For 8 crystals of space group P-3m1 that contain sulfur I ran HSE06 calculations in PySCF 2.15.1 to get the band gaps. The values are in the table. Before these runs, the structures were relaxed with PBE+D3(BJ). I took the mean atomic mass from the formula, not from the calculations.

| crystal | band gap (eV) | mean atomic mass (u) |
|---|---|---|
| ZrHfS4 | 1.52 | 66 |
| WSeS | 1.21 | 98 |
| In2SeS | 1.21 | 85 |
| MoSeS | 1.05 | 69 |
| SnSeS | 1.04 | 77 |
| TiSnS4 | 0.99 | 49 |
| HfSeS | 0.82 | 97 |
| MoTeS | 0.35 | 85 |

There is no clear trend linking the mean atomic mass to the band gap across these rows. The band gap runs from 0.35 eV for MoTeS up to 1.52 eV for ZrHfS4.